# Films that contain phosphorus: ionisation energy, surface energy, band gap and electron affinity

The ionisation energy, surface energy, band gap and electron affinity listed here for 15 films that contain phosphorus are calculated values (r2SCAN, the unnamed code).

```
crystal	crystal structure	film	ionisation energy (eV)	surface energy (J/m²)	band gap (eV)	electron affinity (eV)
AlGa4P5(100)	Imm2	3.9 Å	5.933	0.7	2.31	3.626
Cd2PCl(11-20)	R3m	4.3 Å	5.847	0.2	2.26	3.588
In4AsP3(11-20)	P3m1	4.2 Å	5.738	0.5	2.25	3.493
InP(10-10)	wurtzite	3.6 Å	5.494	0.5	2.10	3.395
AlGaIn2P4(11-20)	P3m1	10.1 Å	5.624	0.7	1.85	3.773
Al2GaP3(11-20)	P3m1	7.7 Å	5.889	1.0	1.69	4.200
GaP(10-10)	wurtzite	13.3 Å	5.432	0.8	1.59	3.840
ZnAlPS(11-20)	R3m	5.7 Å	5.852	0.8	1.49	4.361
Ga5As2P3(11-20)	R3m	7.9 Å	5.438	0.8	1.41	4.026
MgSiP2(110)	I-42d	16.2 Å	5.634	0.9	1.40	4.234
CsCd4P3(11-20)	R-3m	4.3 Å	3.367	0.4	1.38	1.986
Al3GaP2N2(11-20)	P3m1	8.7 Å	5.285	0.5	1.37	3.913
In3AsP2(11-20)	P3m1	10.5 Å	5.288	0.7	1.28	4.006
AlGa3P2N2(010)	Cm	5.3 Å	5.554	1.1	1.23	4.323
K4ZnP2(11-20)	R-3m	11.3 Å	2.732	0.3	0.90	1.827
```

Sorting by electron affinity roughly sorts by surface energy as well, with higher surface energies mostly among crystals of larger electron affinity. The tendency fails for ZnAlPS(11-20) compared with Al2GaP3(11-20). Its electron affinity is larger (4.361 eV against 4.200 eV), but its surface energy is lower (0.8 J/m² against 1.0 J/m²). With almost equal electron affinities, 3.626 eV for AlGa4P5(100) and 3.588 eV for Cd2PCl(11-20), the two crystals still differ clearly in surface energy: 0.7 J/m² against 0.2 J/m². The surface energy is highest for AlGa3P2N2(010) (1.1 J/m²) and lowest for Cd2PCl(11-20) (0.2 J/m²).